**Films with (010) faces: calculated ionisation energy, minimum direct gap and electron affinity**

Calculations with PW91 in GPAW 26.7.0 have given us the ionisation energy, minimum direct gap and electron affinity of 14 films with (010) faces, which are set out in the table below. The structures used here were relaxed beforehand with PBEsol.

| crystal | crystal structure | film | ionisation energy (eV) | minimum direct gap (eV) | electron affinity (eV) |
|---|---|---|---|---|---|
| GeSnO4(010) | Cmmm | 6.6 Å | 7.61 | 1.340 | 6.3 |
| SnSiO4(010) | Cmmm | 6.4 Å | 7.43 | 1.631 | 5.8 |
| GeTe2O6(010) | P2_1/c | 13.8 Å | 6.82 | 2.564 | 4.3 |
| Nb2O5(010) | Pmmn | 6.4 Å | 5.84 | 2.615 | 4.2 |
| GaAlP2(010) | Pmc2_1 | 13.3 Å | 5.48 | 1.645 | 3.8 |
| Al3GaSb3P(010) | Cm | 4.2 Å | 5.07 | 1.704 | 3.5 |
| Si7C(010) | Cm | 3.6 Å | 5.03 | 0.859 | 4.3 |
| AlGa2In2As5(010) | Cm | 8.2 Å | 4.97 | 1.190 | 3.8 |
| In3As2P(010) | Imm2 | 12.8 Å | 4.85 | 0.814 | 4.0 |
| In6Sb2AsP3(010) | Cm | 13.0 Å | 4.71 | 0.709 | 4.0 |
| Si3Ge2Sn(010) | Imm2 | 8.1 Å, H-capped | 4.48 | 0.890 | 3.6 |
| Si3GeSn2(010) | Imm2 | 8.3 Å, H-capped | 4.36 | 0.771 | 3.6 |
| Si5Sn(010) | Imm2 | 11.9 Å, H-capped | 4.36 | 0.613 | 3.7 |
| SnPb2TeSe2(010) | Immm | 13.1 Å | 3.91 | 0.530 | 3.5 |

If we group together the 4 crystals that contain oxygen, their mean electron affinity comes to 5.2 eV, while the other crystals average 3.8 eV. The table suggests that a larger electron affinity goes, more often than not, with a higher ionisation energy.

Against this trend, In6Sb2AsP3(010) combines a larger electron affinity than Al3GaSb3P(010) (4.0 eV versus 3.5 eV) with an ionisation energy that is lower (4.71 eV versus 5.07 eV). Another pair that departs from the tendency is Si7C(010) and GaAlP2(010). Although the electron affinity of Si7C(010) is larger, at 4.3 eV compared with 3.8 eV, its ionisation energy is lower, with 5.03 eV against 5.48 eV for GaAlP2(010).